This page gathers band gaps for 11 crystals of 5 elements. None of these numbers are measured. They come from mBJ calculations run in VASP 6.6.1. All structures used here were first relaxed with PBEsol. Unlike the other columns, the mean atomic mass is taken from the formula and not from the calculations.

| crystal | structure | mean atomic mass (u) | band gap (eV) |
|---|---|---|---|
| MgCdCu4Si2Se8 | Pm | 67.43 | 1.4 |
| TaInBiSbO8 | Cm | 62.88 | 3.5 |
| BaSrZrSnO6 | P4/nmm | 53.09 | 3.7 |
| ZrHfSiPbO8 | I-4m2 | 52.75 | 3.4 |
| MgZn2CdSn2O8 | C2/m | 45.21 | 2.3 |
| TiZnCdSnO6 | R3 | 44.04 | 3.8 |
| Cs4H4Se3SO16 | P1 | 37.88 | 6.1 |
| ScAlGaInO6 | R3 | 35.25 | 5.0 |
| Mg4SiGeSn2N8 | P1 | 34.21 | 3.1 |
| NaLiZrMoO6 | R3 | 31.31 | 3.1 |
| NaLiTiMoO6 | R3 | 26.97 | 3.0 |

In this table there is no clear relation between mean atomic mass and band gap. The largest band gap in the table belongs to Cs4H4Se3SO16 (6.1 eV). The smallest band gap belongs to MgCdCu4Si2Se8 (1.4 eV).